Gap between filled and empty levels and maximum atomic spin moment in a set of point defects in crystals that contain oxygen

This table presents the gap between filled and empty levels and maximum atomic spin moment of 9 point defects in crystals that contain oxygen. The values were computed with TASK using VASP. The atomic positions and cell shapes had been optimized beforehand with HSE06.

| crystal | crystal structure | defect | gap between filled and empty levels (eV) | max. spin moment of an atom (μB) |
|---|---|---|---|---|
| Al2O3 | R-3c | Fe-doped, cell of 40 atoms | 2.7 | 4.2 |
| Sr2SnO4 | Cmce | V-doped, cell of 28 atoms | 0.8 | 1.1 |
| YTaO4 | C2/c | 25% Mo | 0.7 | 0.9 |
| Nb2O5 | C2/c | Pt-doped, cell of 28 atoms | 0.6 | 0.6 |
| KPH2O4 | Fdd2 | Ge-doped, cell of 32 atoms | 0.7 | 0.4 |
| MgMoO4 | C2/m | Ta-doped, cell of 24 atoms | 0.2 | 0.4 |
| Zr3GeO8 | I-42m | P-doped, cell of 24 atoms | 1.1 | 0.4 |
| Sc6TeO12 | R-3 | Pb-doped, cell of 38 atoms | 0.4 | 0.3 |
| SiO2 | P6_322 | H-doped, cell of 36 atoms | 2.7 | 0.2 |

The values of the gap between filled and empty levels and the maximum atomic spin moment vary independently of each other in this table, as far as can be seen.